## Density, mean nearest-neighbour distance and formation energy in crystals that contain arsenic

Calculations with PBE, performed in VASP, provide the density, mean nearest-neighbour distance and formation energy of 7 crystals that contain arsenic, which are shown in the table. While the other quantities were calculated, the mean atomic mass is obtained simply from the formula.

```
crystal       structure  density (g/cm³)  mean nearest-neighbour distance (Å)  mean atomic mass (u)  formation energy (eV/atom)
BaFeCoAs2         I-4m2              6.7                                2.541                 80.39                       -0.59
Al2GaIn2As4P         Cm              4.5                                2.489                 68.40                       -0.35
GaIn3Sb3As         Pmm2              5.4                                2.754                106.80                       -0.14
In6SbAsP2N2        P3m1              5.5                                2.417                 81.30                        0.10
Pd2BiAsBr2         P2_1              7.0                                2.529                109.42                       -0.23
K2SnAs2S6           P-3              3.0                                2.490                 49.01                       -0.60
Ga5In3As8          P3m1              5.2                                2.535                 80.78                       -0.27
```

The density ranges from 3.0 g/cm³ for K2SnAs2S6 to 7.0 g/cm³ for Pd2BiAsBr2. A higher mean atomic mass usually goes together with a higher density in this table.

A case that does not fit is that of GaIn3Sb3As and BaFeCoAs2. The mean atomic mass is 106.80 u for GaIn3Sb3As and 80.39 u for BaFeCoAs2, and the density is 5.4 g/cm³ and 6.7 g/cm³, so the crystal with the higher mean atomic mass here has the lower density. GaIn3Sb3As has heavier atoms than BaFeCoAs2, yet it is less dense. The reason is the volume per atom, which is 33.1 Å³ for GaIn3Sb3As against 19.8 Å³ for BaFeCoAs2.

Volumes calculated with PBE tend to be slightly larger than measured values, which makes the resulting densities slightly too low.